## Results for point defects in crystals that contain phosphorus: change in volume per atom and substitution energy

For 16 point defects in crystals that contain phosphorus, the change in volume per atom and substitution energy were calculated with PBEsol using Quantum ESPRESSO and are given below.

```
crystal     crystal structure                      defect  change in volume (%)  substitution energy (eV)
Al4As3P                   R3m   O-doped, cell of 32 atoms                  -1.9                     -1.40
In5BP2N4                 P3m1  Si-doped, cell of 36 atoms                  -2.0                     -0.89
TaNbP2                   Imm2  Zr-doped, cell of 36 atoms                   0.9                     -0.42
Y4ZnP4O                 P-43m   F-doped, cell of 40 atoms                  -0.2                     -0.40
K4ZnAsP                   R3m  Cs-doped, cell of 28 atoms                   1.7                      0.10
BaFe2AsP                 I4mm  Sr-doped, cell of 25 atoms                  -1.4                      0.17
SnP                 rock salt  Ni-doped, cell of 32 atoms                  -1.3                      0.44
AlBP2                   P-4m2  Zn-doped, cell of 32 atoms                  -0.9                      0.73
LiFeP                  P4/nmm  As-doped, cell of 24 atoms                   1.1                      0.78
PtP2                     Pa-3  Co-doped, cell of 24 atoms                  -2.1                      0.94
GaInAsP                   R3m  Ge-doped, cell of 32 atoms                  -0.1                      1.00
ZnPdP4                     Pc  Au-doped, cell of 24 atoms                   1.8                      1.42
LaP                 rock salt  Ca-doped, cell of 32 atoms                  -0.4                      1.55
GaInP2                  P-4m2  Si-doped, cell of 32 atoms                   0.4                      1.62
Y2PCl3                 P4/mmm  Si-doped, cell of 24 atoms                   1.1                      1.90
Ti2Pb2P3F3               Pmmm   C-doped, cell of 30 atoms                  -2.0                      2.17
```

With 2.17 eV, C-doped Ti2Pb2P3F3 shows the highest substitution energy. O-doped Al4As3P shows the lowest, with -1.40 eV. No consistent trend connects the substitution energy with the change in volume per atom here.

Each defect is neutral. The reference for exchanged atoms is the corresponding pure element.